**Formation energy, elastic constant C33 and lattice parameter a for a set of crystals of space group P422**

Table 1 lists the formation energy, elastic constant C33 and lattice parameter a of 9 crystals of space group P422, calculated at the PET-OMat-S level with UPET.

| crystal | formation energy (eV/atom) | C33 (GPa) | a (Å) |
|---|---|---|---|
| TaNbS8 | -0.55 | 142.69 | 5.513 |
| ZrWS8 | -0.53 | 144.40 | 5.530 |
| ZrWSe8 | -0.49 | 122.49 | 5.990 |
| TaWS8 | -0.35 | 166.31 | 5.510 |
| ZrMoTe8 | -0.35 | 60.08 | 6.621 |
| TaWSe8 | -0.34 | 129.87 | 6.056 |
| TaNbTe8 | -0.30 | 84.58 | 6.717 |
| ZrWTe8 | -0.28 | 62.69 | 6.632 |
| TaSbS8 | -0.23 | 98.76 | 5.575 |

The elastic constant C33 ranges from 60.08 GPa for ZrMoTe8 to 166.31 GPa for TaWS8. Across the table, lattice parameter a and elastic constant C33 broadly move in opposite directions.

For TaWSe8 and TaSbS8, the trend does not hold: the lattice parameter a is 6.056 Å for TaWSe8 and 5.575 Å for TaSbS8, whereas the elastic constant C33 is 129.87 GPa and 98.76 GPa, respectively, so the elastic constant C33 of TaWSe8 is higher. For ZrWS8 144.40 GPa, ZrWSe8 122.49 GPa, ZrWTe8 62.69 GPa, each step down the group lowers the elastic constant C33. The lattice parameter a hardly distinguishes ZrWS8 (5.530 Å) from TaSbS8 (5.575 Å), but the elastic constant C33 does, at 144.40 GPa and 98.76 GPa.